This table holds calculated values of the lattice parameter a and band gap for 13 crystals of space group P-6m2 that contain gallium. The calculations were done in CP2K 2026.2 at the LDA level. Unlike the other columns, the mean atomic mass needs no calculation of the crystal. The formula fixes it.

| crystal | mean atomic mass (u) | a (Å) | band gap (eV) |
|---|---|---|---|
| Cr4AlGaC2 | 41.09 | 2.80 | 0.000 |
| Cr4GaSiC2 | 41.23 | 2.82 | 0.000 |
| Ga5Cd | 76.84 | 2.91 | 0.000 |
| Ga4Ag | 77.35 | 2.96 | 0.000 |
| MgGa5 | 62.15 | 3.13 | 0.000 |
| CaGa5 | 64.78 | 3.34 | 0.000 |
| Ga2CdSnO6 | 46.66 | 3.39 | 0.000 |
| GaBP2 | 35.62 | 3.58 | 0.350 |
| GaInBi2O6 | 69.85 | 3.65 | 1.062 |
| GaInSe2 | 85.62 | 3.85 | 0.405 |
| GaTe | 98.66 | 4.04 | 0.182 |
| GaTlTeSe | 120.17 | 4.07 | 0.000 |
| LaAlGa | 78.54 | 4.30 | 0.000 |

LaAlGa has the largest lattice parameter a of the table, 4.30 Å. At the other end is Cr4AlGaC2, with 2.80 Å. There is a general tendency for the mean atomic mass to be higher in crystals whose lattice parameter a is larger. Compare GaBP2 with Ga5Cd. Although the lattice parameter a of GaBP2 (3.58 Å) is larger than that of Ga5Cd (2.91 Å), the mean atomic mass of GaBP2 (35.62 u) is lower than that of Ga5Cd (76.84 u). Likewise, Ga2CdSnO6 and Ga4Ag do not follow the tendency. With 3.39 Å, the lattice parameter a of Ga2CdSnO6 is larger than the 2.96 Å of Ga4Ag, but its mean atomic mass of 46.66 u is lower than the 77.35 u found for Ga4Ag.